Calculated maximum gap near the Fermi level and change in volume per atom of point defects in crystals that contain magnesium

The table below lists the maximum gap near the Fermi level and change in volume per atom of 13 point defects in crystals that contain magnesium, calculated with PBEsol in the unnamed plane-wave code.

| crystal | crystal structure | defect | max. gap near the Fermi level (eV) | change in volume (%) |
|---|---|---|---|---|
| MgCN2 | P6_3/mmc | 25% B | 3.16 | 0.2 |
| MgSiN2 | Pna2_1 | 3.12% Se | 2.75 | 2.8 |
| Mg5ZnO6 | Amm2 | 10% Li | 2.63 | -1.1 |
| MgGeN2 | Pna2_1 | As-doped, cell of 32 atoms | 1.87 | 5.0 |
| Mg3Zn2O5 | I4/mmm | 10% In | 1.83 | 2.5 |
| Mg2CdSe3 | Cc | 5.56% As | 1.26 | 0.3 |
| Mg2Si2AsP3 | C2 | 4.17% S | 1.09 | -0.4 |
| Mg2ZnCdO4 | Pmm2 | B-doped, cell of 32 atoms | 1.06 | 1.3 |
| Mg3Zn2CdO6 | P3m1 | 4.17% N | 0.93 | 0.3 |
| Mg2Cd2Te3Se | C2 | 16.7% Sb | 0.93 | -0.3 |
| MgZnSe2 | R-3m | Br-doped, cell of 52 atoms | 0.45 | 0.8 |
| Mg2Ge | antifluorite | Ca-doped, cell of 24 atoms | 0.26 | 2.4 |
| MgMnCr4Se8 | F-43m | Co-doped, cell of 28 atoms | 0.24 | -1.6 |

- No clear connection between the change in volume per atom and the maximum gap near the Fermi level can be seen among these crystals.
- At 5.0 %, the change in volume per atom of As-doped MgGeN2 is the largest listed here. The smallest value, -1.6 %, is that of Co-doped MgMnCr4Se8.
- The 3 crystals that contain nitrogen have a mean change in volume per atom of 2.7 %, and the others one of 0.4 %.